The following table holds the Debye temperature and lattice parameter a of 9 crystals of space group Fm-3m that contain oxygen. The values come from calculations in MACE 0.3.16 with MACE-MPA-0.

```
crystal	elastic Debye temperature (K)	a (Å)
CaLaTi2O6	622.8	7.8503
BaSrGe2O6	598.2	7.8381
KYSn2O6	545.5	8.1380
La2CrNiO6	480.6	7.8033
SrCaRu2O6	437.1	7.9182
Ba2NbRuO6	433.1	8.2131
Sc6In2O	382.7	9.0273
TiTaPb2O6	372.1	8.0952
Ba2RuBiO6	343.6	8.5913
```

Crystals with a larger lattice parameter a tend to have a lower Debye temperature. The tendency does not hold for CaLaTi2O6 compared with La2CrNiO6. Although the lattice parameter a of CaLaTi2O6 is larger, at 7.8503 Å against 7.8033 Å, its Debye temperature of 622.8 K is higher than the 480.6 K of La2CrNiO6.